Below are 6 vanadium-doped crystals that contain silicon. For each, the distance to the site's neighbours, substitution energy, density of states near the Fermi level and change in volume per atom are given. The values come from PBE calculations in the unnamed plane-wave code.

| crystal | crystal structure | defect | mean distance to neighbours (Å) | substitution energy (eV) | DOS within 0.4 eV of the Fermi level (states/eV per atom) | change in volume (%) |
|---|---|---|---|---|---|---|
| HfTi7Si8 | Pm | V-doped, cell of 32 atoms | 2.6027 | 0.8 | 0.43 | -0.74 |
| ZrTiSi2 | Pmn2_1 | V-doped, cell of 32 atoms | 2.6181 | 0.9 | 0.41 | -0.69 |
| HfTiSi2 | Pmc2_1 | V-doped, cell of 32 atoms | 2.6660 | 1.0 | 0.39 | -0.63 |
| Ti3Ta3Si2C4 | P3m1 | V-doped, cell of 48 atoms | 2.1884 | 0.6 | 0.37 | -0.76 |
| TiTaSi4 | F222 | V-doped, cell of 36 atoms | 2.8333 | 0.7 | 0.32 | -0.68 |
| Si3Ge4Sn2C | Imm2 | V-doped, cell of 30 atoms | 2.4350 | 1.8 | 0.23 | 0.52 |

The substitution energy is highest for V-doped Si3Ge4Sn2C, 1.8 eV, and lowest for V-doped Ti3Ta3Si2C4, 0.6 eV. There is a positive tendency. Where the change in volume per atom is larger, the substitution energy is mostly higher too. Not every pair fits. For V-doped TiTaSi4 the change in volume per atom is -0.68 % and the substitution energy is 0.7 eV. For V-doped HfTi7Si8 they are -0.74 % and 0.8 eV. The substitution energy of V-doped TiTaSi4 is lower, although its change in volume per atom is larger.

The defects have no charge, and the pure elements serve as the source and sink of atoms.